# Computed minimum direct gap and ionisation energy for a set of films that contain tellurium

The table lists the minimum direct gap and ionisation energy of 11 films that contain tellurium, calculated with PBE in the unnamed code.

```
crystal,crystal structure,film,minimum direct gap (eV),ionisation energy (eV)
BeCdTeSe(11-20),P3m1,12.5 Å,1.56,5.468
Sn4PbTe2S3(11-20),R3m,4.3 Å,1.23,4.675
InMo3Te3(0001),P6_3/m,9.2 Å,0.17,4.484
HgTe(10-10),P3_221,9.6 Å,0.75,4.829
CdTe(10-10),wurtzite,4.0 Å,1.71,5.374
Rb2NiTe2(010),Immm,8.2 Å,0.79,3.488
CdSnTeSe(11-20),R3m,6.5 Å,1.52,4.916
Hg5Te2S3(11-20),R3m,8.8 Å,0.93,5.305
MgTe(10-10),–,"7 Å, Te at the surface",1.90,5.636
MgHgTeSe(11-20),R3m,11.2 Å,1.12,5.310
Cd2TeSe(11-20),P3m1,6.8 Å,1.66,5.615
```

Of the crystals listed, MgTe(10-10) has the largest minimum direct gap (1.90 eV) and InMo3Te3(0001) the smallest (0.17 eV). The table shows a broad positive relation between ionisation energy and minimum direct gap: a higher ionisation energy usually accompanies a larger minimum direct gap. The trend does not hold for Hg5Te2S3(11-20) relative to Sn4PbTe2S3(11-20): ionisation energy 5.305 eV against 4.675 eV, minimum direct gap 0.93 eV against 1.23 eV. The crystal with the higher ionisation energy thus has the smaller minimum direct gap. Within the table, the 4 crystals that contain cadmium show a mean minimum direct gap of 1.61 eV, compared with 0.98 eV for those that do not.